### Calculated minimum optical phonon frequency, maximum zone-centre phonon frequency without LO shift, mean nearest-neighbour distance and Fermi velocity of crystals with the Heusler structure

The table lists 9 crystals with the Heusler structure with their minimum optical phonon frequency, maximum zone-centre phonon frequency without LO shift, mean nearest-neighbour distance and Fermi velocity. All values were calculated with PBEsol in VASP.

| crystal | min. optical phonon at Γ (cm⁻¹) | max. phonon at Γ, no LO shift (cm⁻¹) | mean nearest-neighbour distance (Å) | mean Fermi velocity (×10⁵ m/s) |
|---|---|---|---|---|
| LiZnCu2 | 135.73 | 431 | 2.501 | 10.987 |
| AlGaRu2 | 174.10 | 324 | 2.583 | 5.071 |
| Ni2HgGe | 127.79 | 176 | 2.619 | 5.315 |
| TiZnPd2 | 114.92 | 216 | 2.658 | 3.621 |
| MgZnPd2 | 132.40 | 291 | 2.659 | 7.015 |
| Al2CuAg | 92.94 | 239 | 2.666 | 8.901 |
| Ti2AlMo | 167.67 | 340 | 2.722 | 3.163 |
| TaGaPt2 | 32.15 | 146 | 2.737 | 5.191 |
| Lu2TlAg | 66.65 | 103 | 3.111 | 2.987 |

The mean nearest-neighbour distance is largest for Lu2TlAg (3.111 Å) and smallest for LiZnCu2 (2.501 Å). The table shows a trend. When the minimum optical phonon frequency is higher, the mean nearest-neighbour distance is mostly smaller. Among the departures from this tendency is Ti2AlMo. Its minimum optical phonon frequency of 167.67 cm⁻¹ exceeds the 127.79 cm⁻¹ of Ni2HgGe, whereas its mean nearest-neighbour distance (2.722 Å) is larger than the 2.619 Å found for Ni2HgGe.